This table gives calculated substitution energy, change in volume per atom and distance to the site's neighbours for 6 antimony-doped crystals. All values come from PBE calculations that we run in VASP 6.6.1.

| crystal | crystal structure | defect | substitution energy (eV) | change in volume (%) | mean distance to neighbours (Å) |
|---|---|---|---|---|---|
| Hf2TaNbN4 | P3m1 | Sb-doped, cell of 32 atoms | 5.3 | 2.30 | 2.41 |
| Si3Sn | P3m1 | Sb-doped, cell of 36 atoms | 0.4 | −0.01 | 2.60 |
| Si7Sn | R3 | Sb-doped, cell of 32 atoms | 0.3 | 0.02 | 2.65 |
| Sc4Ir7Si6 | Im-3m | Sb-doped, cell of 34 atoms | 1.0 | 1.78 | 2.67 |
| KBi2 | cubic Laves | Sb-doped, cell of 24 atoms | 0.1 | −0.67 | 3.35 |
| HfNiSn | half-Heusler | Sb-doped, cell of 24 atoms | 0.0 | −0.12 | 2.63 |

The change in volume per atom and the substitution energy mostly rise together: a larger change in volume per atom usually comes with a higher substitution energy. The trend breaks for Sb-doped Si7Sn and Sb-doped Si3Sn. Although the change in volume per atom of Sb-doped Si7Sn is larger (0.02 %, compared with −0.01 % for Sb-doped Si3Sn), the substitution energy of Sb-doped Si7Sn is lower (0.3 eV, compared with 0.4 eV). Averaged over the 3 crystals that contain tin, the change in volume per atom is −0.04 %. For the remaining crystals, the mean is 1.14 %.

Each defect is neutral, and its energy refers to exchange of atoms with the pure elements.